A table of minimum optical phonon frequency, basal-plane product of resistivity and mean free path, Debye temperature and phonon-limited resistivity at 300 K for crystals that contain tungsten

For 8 crystals that contain tungsten, the minimum optical phonon frequency, basal-plane product of resistivity and mean free path, Debye temperature and phonon-limited resistivity at 300 K given below were calculated with PBEsol in the unnamed plane-wave code.

| crystal | min. optical phonon at Γ (cm⁻¹) | basal-plane product of resistivity and mean free path (×10⁻¹⁶ Ω m²) | elastic Debye temperature (K) | resistivity from phonons at 300 K (μΩ cm) |
|---|---|---|---|---|
| Ta3Ru2W (P4/mmm) | 81 | 10.78 | 320.1 | 57 |
| Ta2RuW (P4/mmm) | 101 | 15.52 | 335.8 | 13 |
| Rh2WMo (P4/mmm) | 127 | 6.98 | 471.3 | 7 |
| NbWC (P4/nmm) | 110 | 8.71 | 504.4 | 25 |
| TaWSi2Ge2 (P4mm) | 128 | 16.33 | 514.3 | 17 |
| HfVWC2 (R3m) | 103 | 15.48 | 515.7 | 20 |
| AlCo2W (P4/mmm) | 157 | 11.94 | 516.0 | 9 |
| VW2N3 (R32) | 195 | 7.20 | 654.5 | 14 |

Ordered by minimum optical phonon frequency, the crystals fall roughly into the same order of Debye temperature. Rh2WMo is an exception: its minimum optical phonon frequency is higher than that of HfVWC2 (127 cm⁻¹ against 103 cm⁻¹), yet its Debye temperature is lower (471.3 K against 515.7 K). Of the crystals listed, 3 contain tantalum. Their minimum optical phonon frequency averages 103 cm⁻¹, that of the others 138 cm⁻¹. The lowest minimum optical phonon frequency, 81 cm⁻¹, belongs to Ta3Ru2W, and the highest, 195 cm⁻¹, to VW2N3. Ta2RuW and HfVWC2 are almost alike in minimum optical phonon frequency, at 101 cm⁻¹ and 103 cm⁻¹, while their values of Debye temperature, 335.8 K and 515.7 K, are well apart.